This page collects the lattice parameter a and density of 6 crystals with the spinel structure that contain sulfur, as calculated with MACE-MPA-0 in MACE. The mean atomic mass is not a calculated result. It follows directly from the chemical formula.

| crystal | a (Å) | density (g/cm³) | mean atomic mass (u) |
|---|---|---|---|
| Lu2HgS4 | 11.1909 | 6.43 | 96.97 |
| Lu2ZnS4 | 10.8339 | 5.68 | 77.65 |
| Lu2CdS4 | 11.1388 | 5.68 | 84.37 |
| Cr2HgS4 | 10.3542 | 5.18 | 61.83 |
| In2FeS4 | 10.6644 | 4.53 | 59.10 |
| ZnFe2S4 | 9.6700 | 4.49 | 43.62 |

The mean atomic mass and the lattice parameter a go roughly together in this table, in that a higher mean atomic mass usually comes with a larger lattice parameter a. Comparing Cr2HgS4 and In2FeS4 shows an exception. The mean atomic mass is higher for Cr2HgS4 (61.83 u) than for In2FeS4 (59.10 u). The lattice parameter a, however, is smaller for Cr2HgS4 (10.3542 Å) than for In2FeS4 (10.6644 Å). Replacing one element by the one below it in its group gives the series Lu2ZnS4 10.8339 Å, Lu2CdS4 11.1388 Å, Lu2HgS4 11.1909 Å, and the lattice parameter a rises each time. Lu2HgS4 has the largest lattice parameter a in the table, at 11.1909 Å, while ZnFe2S4 has the smallest lattice parameter a, at 9.6700 Å. Of the crystals in the table, 3 contain lutetium. Their mean lattice parameter a is 11.0545 Å, while that of the others is 10.2295 Å.